**Minimum direct gap and effective electron mass results for crystals of four elements**

The following minimum direct gap and effective electron mass values were obtained from VASP calculations with PBEsol+U. The set comprised 9 crystals of four elements. The structures were not relaxed in these runs. They had been relaxed earlier with PBEsol. The mean atomic mass column was taken from the formula, not from the calculations.

| crystal | minimum direct gap (eV) | electron mass (mₑ) | mean atomic mass (u) |
|---|---|---|---|
| K2LiVS4 (Fddd) | 1.8 | 1.810 | 33.04 |
| SrCaZr2O6 (P4/mmm) | 3.6 | 0.490 | 40.61 |
| Sr2ZrTiO6 (P4/mmm) | 2.6 | 0.714 | 41.03 |
| Zr2HfTiS8 (P-42m) | 0.7 | 0.279 | 55.44 |
| SrCaHf2O6 (P4/mmm) | 4.0 | 0.479 | 58.07 |
| Zn2Sn2AsP3 (C2) | 0.7 | 0.064 | 67.00 |
| ZnCd3SeS3 (R3m) | 1.1 | 0.117 | 72.22 |
| Ba2HfPbO6 (P4/mmm) | 0.9 | 0.192 | 75.63 |
| Zr2HfTiSe8 (P-42m) | 0.3 | 0.189 | 86.71 |

The largest effective electron mass in the table belonged to K2LiVS4, at 1.810 mₑ, and the smallest to Zn2Sn2AsP3, at 0.064 mₑ. In most cases, the crystals with the larger effective electron mass showed the lower mean atomic mass. The trend did not hold for Ba2HfPbO6 compared with Zn2Sn2AsP3. Although Ba2HfPbO6 had the larger effective electron mass (0.192 mₑ versus 0.064 mₑ), its mean atomic mass (75.63 u) was higher than that of Zn2Sn2AsP3 (67.00 u).

Calculations of this kind did not show whether all of these crystals could be synthesised, and some were known only as hypothetical structures.